# Calculated values of outward shift of the neighbours and maximum shift of a host atom across point defects in crystals that contain selenium

The table below lists the outward shift of the neighbours and maximum shift of a host atom of 8 point defects in crystals that contain selenium, calculated with PBE+D3(BJ) in the unnamed code.

| crystal | crystal structure | defect | mean outward shift of neighbours (Å) | max. shift of a host atom (Å) |
|---|---|---|---|---|
| WMo3Se8 | P-6m2 | Se vacancy (site 4 of 4), cell of 47 atoms | -0.05 | 0.06 |
| ZrTiSe2S2 | P3m1 | S-on-Se antisite (next to 3 Ti), cell of 24 atoms | -0.04 | 0.04 |
| ZrHf2Se6 | C2/m | Zr-on-Hf antisite, cell of 27 atoms | 0.02 | 0.02 |
| Bi3Te2Se | P3m1 | Bi-on-Se antisite (3-fold site), cell of 36 atoms | 0.03 | 0.14 |
| NbWSe4 | P-6m2 | Nb vacancy, cell of 53 atoms | 0.03 | 0.13 |
| WSeS | P6_3mc | S-on-W antisite, cell of 24 atoms | 0.08 | 0.14 |
| AuSe | C2/m | Se-on-Au antisite (4-fold site), cell of 36 atoms | 0.09 | 0.16 |
| SiSe2 | Ibam | Se-on-Si antisite, cell of 36 atoms | 0.22 | 0.40 |

- There is a broad tendency for a larger maximum shift of a host atom to go with a larger outward shift of the neighbours.
- Compare the Se vacancy in WMo3Se8 with the Zr-on-Hf antisite in ZrHf2Se6: the former has the larger maximum shift of a host atom, at 0.06 Å against 0.02 Å, but its outward shift of the neighbours of -0.05 Å is smaller than the 0.02 Å of the Zr-on-Hf antisite in ZrHf2Se6.
- In terms of maximum shift of a host atom, the extremes are the Se-on-Si antisite in SiSe2 (0.40 Å) and the Zr-on-Hf antisite in ZrHf2Se6 (0.02 Å).